Table of mean nearest-neighbour distance, bulk modulus and Young's modulus for crystals of space group Cm

The following table covers 11 crystals of space group Cm. The mean nearest-neighbour distance, bulk modulus and Young's modulus given there were calculated in MACE with MACE-MPA-0.

| crystal | mean nearest-neighbour distance (Å) | bulk modulus (GPa) | Young's modulus (GPa) |
|---|---|---|---|
| NbAl2SbO8 | 1.880 | 164.81 | 190.4 |
| Fe4NiPd3B8 | 1.969 | 192.18 | 173.6 |
| YAlGaN3 | 1.979 | 149.13 | 169.8 |
| Ta4Nb2O15 | 1.949 | 111.51 | 121.2 |
| NiCu4Ag | 2.563 | 130.15 | 121.0 |
| HfSi3Ge2C2 | 2.059 | 105.69 | 113.0 |
| In2Ni3Sb2 | 2.600 | 87.56 | 105.8 |
| ScNbAlGaSb2 | 2.793 | 87.88 | 100.5 |
| MnZn5O6 | 2.007 | 126.92 | 97.7 |
| Ga6Sb5As | 2.622 | 49.13 | 66.0 |
| In6Te2C3S | 2.334 | 33.20 | 41.9 |

There is a general tendency for the Young's modulus to be lower where the mean nearest-neighbour distance is larger. An exception can be seen in NiCu4Ag, whose mean nearest-neighbour distance (2.563 Å) is larger than that of MnZn5O6 (2.007 Å), while its Young's modulus (121.0 GPa) is higher than that of MnZn5O6 (97.7 GPa). YAlGaN3 and MnZn5O6 have nearly the same mean nearest-neighbour distance (1.979 Å and 2.007 Å) but clearly different values of Young's modulus (169.8 GPa and 97.7 GPa). The largest mean nearest-neighbour distance belongs to ScNbAlGaSb2 (2.793 Å), and the smallest mean nearest-neighbour distance to NbAl2SbO8 (1.880 Å).